Maximum zone-centre phonon frequency without LO shift, bulk modulus and elastic constant C13 of crystals of space group I4/mmm

Using MACE-MPA-0 in MACE 0.3.16, we computed the maximum zone-centre phonon frequency without LO shift, bulk modulus and elastic constant C13 of 11 crystals of space group I4/mmm. The table summarizes what came out.

| crystal | max. phonon at Γ, no LO shift (cm⁻¹) | bulk modulus (GPa) | C13 (GPa) |
|---|---|---|---|
| Ca8Sb4H2O | 1042 | 44.2 | 18 |
| Ca2ZnCl2O2 | 552 | 64.0 | 41 |
| Cd5Se4O | 469 | 55.2 | 36 |
| Zr3Hf2N5 | 456 | 261.6 | 147 |
| Bi2SeO2 | 417 | 88.3 | 54 |
| Co4IrSi10 | 368 | 180.5 | 163 |
| AlCu5Hg2 | 276 | 103.1 | 95 |
| Fe3Co2 | 256 | 213.0 | 170 |
| V8Au | 254 | 168.4 | 129 |
| Co2Ir | 230 | 254.4 | 196 |
| NiRh2 | 226 | 241.8 | 193 |

The highest maximum zone-centre phonon frequency without LO shift in the table belongs to Ca8Sb4H2O, and the lowest maximum zone-centre phonon frequency without LO shift belongs to NiRh2. In most rows, a higher maximum zone-centre phonon frequency without LO shift is paired with a lower elastic constant C13. Treat this as a tendency, not a rule. When Zr3Hf2N5 and AlCu5Hg2 are compared, the tendency is reversed: Zr3Hf2N5 has the higher maximum zone-centre phonon frequency without LO shift, 456 cm⁻¹ against 276 cm⁻¹, yet its elastic constant C13 is higher, 147 GPa against 95 GPa. Averaged over the 4 crystals that contain oxygen, the maximum zone-centre phonon frequency without LO shift is 620 cm⁻¹, compared with 295 cm⁻¹ for the remaining crystals.